Data set of crystals that contain germanium with minimum optical phonon frequency, Debye temperature, bulk modulus and shear modulus

With PET-MAD-S 1.6 in UPET, the minimum optical phonon frequency, Debye temperature, bulk modulus and shear modulus were calculated for 8 crystals that contain germanium. The table collects the results.

```json
[
  {"crystal": "PtGe4Te3Se2", "structure": "Cm", "min. optical phonon at Γ (cm⁻¹)": 38, "elastic Debye temperature (K)": 152.45, "bulk modulus (GPa)": 49, "shear modulus (GPa)": 12},
  {"crystal": "La2Au2GeSn", "structure": "P3m1", "min. optical phonon at Γ (cm⁻¹)": 31, "elastic Debye temperature (K)": 204.47, "bulk modulus (GPa)": 67, "shear modulus (GPa)": 31},
  {"crystal": "Si2Ge9C5", "structure": "Pm", "min. optical phonon at Γ (cm⁻¹)": 49, "elastic Debye temperature (K)": 334.76, "bulk modulus (GPa)": 80, "shear modulus (GPa)": 32},
  {"crystal": "Si3Ge4Sn3", "structure": "Cm", "min. optical phonon at Γ (cm⁻¹)": 57, "elastic Debye temperature (K)": 303.05, "bulk modulus (GPa)": 61, "shear modulus (GPa)": 35},
  {"crystal": "Zr4GeBi7", "structure": "Pm", "min. optical phonon at Γ (cm⁻¹)": 45, "elastic Debye temperature (K)": 223.33, "bulk modulus (GPa)": 76, "shear modulus (GPa)": 40},
  {"crystal": "Hf4PdPt3Ge4", "structure": "P-43m", "min. optical phonon at Γ (cm⁻¹)": 88, "elastic Debye temperature (K)": 266.03, "bulk modulus (GPa)": 151, "shear modulus (GPa)": 56},
  {"crystal": "Si3Ge2SnN8", "structure": "Pm", "min. optical phonon at Γ (cm⁻¹)": 90, "elastic Debye temperature (K)": 631.83, "bulk modulus (GPa)": 173, "shear modulus (GPa)": 87},
  {"crystal": "W2MoSi5Ge", "structure": "Cm", "min. optical phonon at Γ (cm⁻¹)": 160, "elastic Debye temperature (K)": 582.29, "bulk modulus (GPa)": 192, "shear modulus (GPa)": 165}
]
```

At the top end of the shear modulus range stands W2MoSi5Ge with 165 GPa. The bottom end is PtGe4Te3Se2 with 12 GPa. Sorting by shear modulus brings out a trend: the minimum optical phonon frequency is mostly higher where the shear modulus is higher, even if not in every case.

For La2Au2GeSn and PtGe4Te3Se2 the tendency is reversed: shear modulus 31 GPa against 12 GPa, minimum optical phonon frequency 31 cm⁻¹ against 38 cm⁻¹, so La2Au2GeSn has the higher shear modulus but the lower minimum optical phonon frequency. The 4 crystals that contain silicon have a mean shear modulus of 80 GPa. For the others, the mean is 35 GPa.